Minimum optical phonon frequency, maximum zone-centre phonon frequency without LO shift and volume per atom: crystals of two elements

Below are 11 crystals of two elements, each with its minimum optical phonon frequency, maximum zone-centre phonon frequency without LO shift and volume per atom as calculated with r2SCAN+D3(BJ)-ATM in the unnamed code.

| crystal | min. optical phonon at Γ (cm⁻¹) | max. phonon at Γ, no LO shift (cm⁻¹) | volume per atom (Å³) |
|---|---|---|---|
| HfS2 (P2_1/c) | 75.9 | 408.46 | 19.9 |
| SnS2 (CdI2 type) | 208.6 | 344.97 | 23.2 |
| SnO2 (P4_2/mnm) | 114.1 | 769.59 | 12.0 |
| GaP (wurtzite) | 81.0 | 380.14 | 20.0 |
| ZnSe (P4_2/mnm) | 14.6 | 233.64 | 23.6 |
| SiO2 (P3_221) | 133.4 | 1160.81 | 12.4 |
| GeO2 (Pbcn) | 200.7 | 826.66 | 9.1 |
| HfS2 (CdI2 type) | 157.4 | 334.14 | 22.6 |
| SnO2 (I-42d) | 119.5 | 826.40 | 21.6 |
| GaAs (wurtzite) | 60.1 | 269.56 | 22.5 |
| Nb2O5 (C2/m) | 124.5 | 830.49 | 14.0 |

Crystals with a larger volume per atom mostly have a lower maximum zone-centre phonon frequency without LO shift. Compare SnS2 and GaAs. The volume per atom of SnS2 is larger, 23.2 Å³ against 22.5 Å³, but its maximum zone-centre phonon frequency without LO shift is higher: 344.97 cm⁻¹ against 269.56 cm⁻¹. The volume per atom ranges from 9.1 Å³ for GeO2 up to 23.6 Å³ for ZnSe.